## Computed band gap, lattice parameter a and transverse speed of sound of selected crystals with the half-Heusler structure that contain antimony

Listed below are the band gap, lattice parameter a and transverse speed of sound of 8 crystals with the half-Heusler structure that contain antimony. All values were obtained from PBEsol calculations in VASP 6.6.1.

```
crystal  band gap (eV)  a (Å)  transverse speed of sound (km/s)
CaAuSb            0.00  6.705                               2.0
YPdSb             0.24  6.511                               2.5
GdNiSb            0.26  6.310                               2.5
ZrIrSb            1.43  6.292                               2.6
YbNiSb            0.00  6.261                               2.0
TaRuSb            0.61  6.123                               2.5
NbRuSb            0.32  6.122                               2.8
VRuSb             0.16  5.973                               2.4
```

The transverse speed of sound tends to increase with the band gap: crystals whose band gap is larger mostly have a higher transverse speed of sound. One deviation concerns ZrIrSb and NbRuSb: with 1.43 eV against 0.32 eV, ZrIrSb has the larger band gap, yet its transverse speed of sound, 2.6 km/s, is lower than the 2.8 km/s of NbRuSb. Along VRuSb 0.16 eV, NbRuSb 0.32 eV, TaRuSb 0.61 eV, where only one element changes, going down its group, the band gap increases monotonically.